# Computed Sommerfeld coefficient, maximum lasting d-shell moment and maximum instantaneous d-shell moment of crystals of space group Fm-3m

For 9 crystals of space group Fm-3m, the table gives Sommerfeld coefficient, maximum lasting d-shell moment and maximum instantaneous d-shell moment. The values come from PBEsol+DMFT calculations run in w2dynamics. The structures used here had earlier been relaxed with PBEsol. The calculations assume a paramagnet at 600 K. The mean atomic mass follows directly from each formula and is not a result of the calculations.

| crystal | Sommerfeld coefficient γ (mJ/(K²·mol of atoms)) | max. lasting moment of a d shell (μB) | max. instantaneous moment of a d shell (μB) | mean atomic mass (u) |
|---|---|---|---|---|
| Co7Ni | 13.67 | 0.73 | 1.60 | 58.9 |
| Co7Pt | 14.10 | 0.92 | 1.67 | 76.0 |
| Zn6Mo | 2.16 | 0.38 | 1.71 | 69.7 |
| CoNi7 | 22.26 | 1.35 | 1.78 | 58.7 |
| Ga6Mo | 2.37 | 0.30 | 1.79 | 73.5 |
| FeRu7 | 4.01 | 1.04 | 2.12 | 95.4 |
| FeIr7 | 3.31 | 1.34 | 2.23 | 175.2 |
| Mn8N | 3.75 | 1.21 | 2.45 | 50.4 |
| Mn3Fe | 23.25 | 1.60 | 2.50 | 55.2 |

At the top of the range in Sommerfeld coefficient stands Mn3Fe with 23.25 mJ/(K²·mol of atoms). At the bottom stands Zn6Mo with 2.16 mJ/(K²·mol of atoms). Crystals with a larger Sommerfeld coefficient mostly have a larger maximum lasting d-shell moment as well. The trend does not hold for Co7Ni and FeIr7. Although the Sommerfeld coefficient of Co7Ni is larger (13.67 mJ/(K²·mol of atoms) versus 3.31 mJ/(K²·mol of atoms)), its maximum lasting d-shell moment is smaller (0.73 μB versus 1.34 μB). The tendency also fails for Co7Pt and Mn8N. Although Co7Pt has the larger Sommerfeld coefficient of the two (14.10 mJ/(K²·mol of atoms) versus 3.75 mJ/(K²·mol of atoms)), its maximum lasting d-shell moment is smaller: 0.92 μB against 1.21 μB. The mean Sommerfeld coefficient is 16.68 mJ/(K²·mol of atoms) among the 3 crystals that contain cobalt and 6.47 mJ/(K²·mol of atoms) among the others.